## Defect formation energy and gap between filled and empty levels for a set of point defects in crystals that contain silicon

For 7 point defects in crystals that contain silicon, the table gives defect formation energy and gap between filled and empty levels. The values come from PBEsol calculations that I run in VASP.

```
crystal,crystal structure,defect,defect formation energy (eV),gap between filled and empty levels (eV)
Si3Ge7,R3m,"Si vacancy (site 3 of 3), cell of 29 atoms",2.571,0.000
Si7Ge5,Cm,"Si vacancy (site 2 of 7), cell of 35 atoms",3.047,0.000
SiGe5Sn2,P3m1,"Ge-on-Si antisite, cell of 32 atoms",-0.122,0.000
SiGe7,P3m1,"Si vacancy, cell of 31 atoms",2.280,0.000
SiGe5,I-4m2,"Ge vacancy (site 3 of 3), cell of 29 atoms",2.953,0.000
SiGe11,P3m1,"Si-on-Ge antisite (site 7 of 11), cell of 36 atoms",-0.027,0.046
Si5Ge5Sn2,Cm,"Si-on-Sn antisite (site 2 of 2), cell of 36 atoms",-0.360,0.112
```

As a rule, though not a strict one, a crystal with a larger gap between filled and empty levels has a lower defect formation energy. The Si-on-Ge antisite in SiGe11 and the Ge-on-Si antisite in SiGe5Sn2 go against this: the Si-on-Ge antisite in SiGe11 has the larger gap between filled and empty levels (0.046 eV against 0.000 eV), yet its defect formation energy is higher, -0.027 eV against -0.122 eV. The Si vacancy in Si7Ge5 has the highest defect formation energy in the table, 3.047 eV, and the Si-on-Sn antisite in Si5Ge5Sn2 the lowest, -0.360 eV. All defects here are neutral. Their energies assume that atoms are exchanged with the pure elements.